## Ionisation energy, electron affinity and surface energy of films that contain palladium

The table lists the ionisation energy, electron affinity and surface energy of 6 films that contain palladium, calculated with PBEsol in VASP.

```
crystal           crystal structure   film  ionisation energy (eV)  electron affinity (eV)  surface energy (J/m²)
PdS2(010)                      Pbca  5.6 Å                   5.548                    4.86                   0.41
Y2PdPtBi2(11-20)                R3m  4.7 Å                   3.555                    3.45                   1.10
PdPtS2(110)                    Pmm2  9.0 Å                   5.466                    5.30                   0.84
PdF4(100)                    I4_1md  6.6 Å                   8.886                    8.76                   0.61
ZrPdSn(110)            half-Heusler  4.5 Å                   4.053                    3.95                   1.70
TiPdSi(110)            half-Heusler  4.1 Å                   4.262                    4.12                   2.05
```

Of all entries, TiPdSi(110) has the highest surface energy, at 2.05 J/m², and PdS2(010) the lowest, at 0.41 J/m². Across the table, ionisation energy and surface energy mostly move in opposite directions, a higher ionisation energy usually meaning a lower surface energy. Despite an ionisation energy of 4.262 eV, higher than the 3.555 eV of Y2PdPtBi2(11-20), TiPdSi(110) has a surface energy of 2.05 J/m², which is higher than the 1.10 J/m² of Y2PdPtBi2(11-20).